**Crystals that contain cadmium: band gap and maximum atomic spin moment**

We now look at 9 crystals that contain cadmium. Their band gap and maximum atomic spin moment, as given below, come from r2SCAN calculations carried out in GPAW 26.7.0. We take the crystal structures as relaxed earlier with PBEsol. The mean atomic mass is simply worked out from the formula, so it is not a result of the calculations.

| crystal | structure | mean atomic mass (u) | band gap (eV) | max. spin moment of an atom (μB) |
|---|---|---|---|---|
| MgCd2Cu2HgO6 | Cm | 56.07 | 0.000 | 0.642 |
| Mn2AlInCd2Cu2 | P4mm | 75.45 | 0.000 | 3.566 |
| MnAlCdCu | P4mm | 64.47 | 0.000 | 3.197 |
| MnCdTe2 | P3m1 | 105.64 | 0.966 | 4.313 |
| CdCu2SnO4 | P-3m1 | 52.78 | 0.000 | 0.000 |
| MnInCdCu | P4mm | 86.43 | 0.000 | 3.597 |
| MnZnCdTe3 | Imm2 | 102.59 | 1.009 | 4.277 |
| MnCdS2 | P3m1 | 57.87 | 1.020 | 4.314 |
| MnCdS2 | R3m | 57.87 | 0.934 | 4.309 |

The largest maximum atomic spin moment in the table belongs to MnCdS2 (P3m1) (4.314 μB). The smallest maximum atomic spin moment belongs to CdCu2SnO4 (0.000 μB). Crystals with a larger band gap mostly have a larger maximum atomic spin moment as well, although this is a tendency rather than a strict rule.

Compare MnZnCdTe3 with MnCdTe2. Although the band gap of MnZnCdTe3 (1.009 eV) is larger than that of MnCdTe2 (0.966 eV), the maximum atomic spin moment of MnZnCdTe3 (4.277 μB) is smaller than that of MnCdTe2 (4.313 μB). Averaged over the 5 crystals that contain copper, the maximum atomic spin moment is 2.200 μB, compared with 4.303 μB for the remaining crystals.